Table of density of states near the Fermi level and mean nearest-neighbour distance for crystals of space group P2_1/m

What follows are calculated density of states near the Fermi level and mean nearest-neighbour distance for 10 crystals of space group P2_1/m. I did the calculations in VASP at the PBE level.

```
crystal   DOS within 0.2 eV of the Fermi level (states/eV per atom)  mean nearest-neighbour distance (Å)
CoPtSiGe                                                       0.23                               2.3663
Pt2SiGe                                                        0.26                               2.4592
HfTiSi2                                                        0.28                               2.5370
CdAg2Sn                                                        0.35                               2.9630
NiPtGe2                                                        0.38                               2.4212
TaNbSe3                                                        0.45                               2.5872
Al2Ni                                                          0.46                               2.4998
Co2SiGe                                                        0.58                               2.3045
Zr2NiP                                                         0.74                               2.5043
CoCuAg                                                         0.83                               2.5209
```

In this table, mean nearest-neighbour distance does not follow density of states near the Fermi level in any consistent direction. The spread in mean nearest-neighbour distance is set by CdAg2Sn, at 2.9630 Å, and Co2SiGe, at 2.3045 Å.